Shown below are 14 films with (11-20) faces with their electron affinity, ionisation energy and minimum direct gap. All values were calculated with WC using GPAW. The calculations start from structures that had already been relaxed with r2SCAN.

| crystal | crystal structure | film | electron affinity (eV) | ionisation energy (eV) | minimum direct gap (eV) |
|---|---|---|---|---|---|
| ZnCdTeSe(11-20) | R3m | 6.4 Å | 3.9 | 5.5 | 1.5 |
| YTlS2(11-20) | R-3m | 4.0 Å | 3.0 | 5.5 | 2.5 |
| Al3AsPN(11-20) | P3m1 | 5.5 Å | 4.6 | 5.2 | 0.7 |
| Si3GeSn2(11-20) | P3m1 | 6.1 Å, H-capped | 3.3 | 4.7 | 1.4 |
| ZnCdSe2(11-20) | R3m | 8.3 Å | 4.2 | 5.8 | 1.6 |
| CaZn2P2(11-20) | P-3m1 | 8.0 Å | 2.9 | 4.2 | 1.3 |
| Ba2TlPCl2(11-20) | P-6m2 | 4.4 Å | 2.5 | 3.0 | 0.5 |
| B3SbAs2(11-20) | P3m1 | 3.5 Å | 3.9 | 5.1 | 1.5 |
| Ca2TeSe(11-20) | R3m | 4.7 Å | 2.7 | 5.3 | 2.7 |
| InAlSb2(11-20) | P3m1 | 4.5 Å | 3.8 | 5.2 | 1.5 |
| HfSiC2(11-20) | P3m1 | 6.7 Å | 2.7 | 3.8 | 1.2 |
| ZnPbS2(11-20) | R3m | 7.8 Å | 3.5 | 5.2 | 1.9 |
| AlBN2(11-20) | P3m1 | 5.7 Å | 2.7 | 5.1 | 2.5 |
| Cd2PCl(11-20) | R3m | 10.8 Å | 4.1 | 4.9 | 0.8 |

The ionisation energy generally follows the minimum direct gap. A larger minimum direct gap usually comes with a higher ionisation energy, though not in every case. The trend does not hold everywhere. Compared with ZnCdTeSe(11-20), AlBN2(11-20) has a larger minimum direct gap (2.5 eV against 1.5 eV), but its ionisation energy is lower (5.1 eV against 5.5 eV). The largest minimum direct gap in the table belongs to Ca2TeSe(11-20) (2.7 eV), the smallest to Ba2TlPCl2(11-20) (0.5 eV).